### A table of bulk modulus and longitudinal speed of sound for crystals that contain selenium

To get a feel for how such data can be read, we start from a table of 13 crystals that contain selenium. Their bulk modulus and longitudinal speed of sound were calculated with MACE-MPA-0+D3(BJ) in MACE.

| crystal | structure | bulk modulus (GPa) | longitudinal speed of sound (km/s) |
|---|---|---|---|
| AlGaSe3 | R32 | 76.2 | 4.55 |
| ScAl2InSe6 | Cm | 51.0 | 4.06 |
| Cs2PbSe3 | C2/m | 14.7 | 2.12 |
| Zn2Cd4SeS5 | P3m1 | 58.3 | 4.04 |
| Li4Ga3InSe8 | R3m | 37.3 | 3.59 |
| Zn5CdSe2S4 | P3m1 | 69.2 | 4.69 |
| AlGaP2Se8 | C2 | 27.6 | 3.24 |
| ZnAl4As4Se | R3m | 83.7 | 5.66 |
| Zn2Cd2TeSe2S | P3m1 | 51.2 | 3.71 |
| Al5AgSe8 | F-43m | 76.6 | 4.65 |
| In2CdSe3S | P1 | 33.5 | 3.20 |
| Zn4Te3Se | Pm | 52.7 | 3.80 |
| TeSeO6 | P2_1/c | 120.6 | 6.48 |

As a rule of thumb for this table, a higher bulk modulus mostly comes with a higher longitudinal speed of sound, even if not every pair of crystals follows it. The comparison of Zn4Te3Se with ScAl2InSe6 goes against the trend. Although Zn4Te3Se has the higher bulk modulus of the two, 52.7 GPa rather than 51.0 GPa, its longitudinal speed of sound is lower: 3.80 km/s against 4.06 km/s. Reading down the column, we find that the bulk modulus is highest for TeSeO6, at 120.6 GPa, and lowest for Cs2PbSe3, at 14.7 GPa.